Using optB88-vdW in SIESTA 5.4.2, we calculated the densities of 10 crystals of space group R3m, which the table below summarizes. Mean atomic masses are obtained from the formula and are not results of the calculations.

| crystal | mean atomic mass (u) | density (g/cm³) |
|---|---|---|
| AlBP2 | 24.9 | 2.487 |
| AlSe | 53.0 | 3.392 |
| SiSnC2 | 42.7 | 5.175 |
| InSe | 96.9 | 5.213 |
| ZnSe | 72.2 | 5.144 |
| InBSbP | 69.6 | 5.072 |
| GaSe | 74.3 | 4.754 |
| LiInNCl | 42.8 | 4.373 |
| ScSbTeSe2 | 90.5 | 5.438 |
| Si2Ge3C3 | 38.8 | 4.461 |

The density spans from 2.487 g/cm³ for AlBP2 to 5.438 g/cm³ for ScSbTeSe2. Where the density is higher, the mean atomic mass is usually higher too. Compared with GaSe, SiSnC2 has a higher density (5.175 g/cm³ against 4.754 g/cm³) but a lower mean atomic mass (42.7 u against 74.3 u), contrary to the trend. GaSe is less dense than SiSnC2 although its atoms are heavier, because they take up more room (25.97 Å³ per atom against 13.70 Å³). The density of SiSnC2 (5.175 g/cm³) is close to that of ZnSe (5.144 g/cm³), whereas their mean atomic mass differs clearly, 42.7 u compared with 72.2 u. Going down the group (AlSe 3.392 g/cm³, GaSe 4.754 g/cm³, InSe 5.213 g/cm³), the density increases at every step.